Band gaps of crystals of space group Cmcm that contain oxygen

For 7 crystals of space group Cmcm that contain oxygen, the table gives the band gaps that PBEsol calculations in FLEUR MaX-R8.1 yield. The crystal structures come from an earlier relaxation with PBE. We take the mean atomic mass from the chemical formula. No calculation is needed for it.

```
crystal,band gap (eV),mean atomic mass (u)
SrBiClO2,3.3,73
SrBiBrO2,3.1,82
SrCuBiO3,1.3,68
CaBi2O4,1.1,75
CdSn2O5,0.3,54
SrCuO2,0.0,46
MgV2O4,0.0,27
```

In most cases, a crystal with a higher mean atomic mass also shows a larger band gap. Compare SrBiBrO2 with SrBiClO2: the mean atomic mass is 82 u for SrBiBrO2 and 73 u for SrBiClO2, while the band gap is 3.1 eV and 3.3 eV. So the crystal with the higher mean atomic mass here has the smaller band gap. If we average over the 4 crystals that contain bismuth, we obtain a band gap of 2.2 eV. The remaining crystals give 0.1 eV.

Band gaps calculated with PBEsol are usually smaller than measured ones.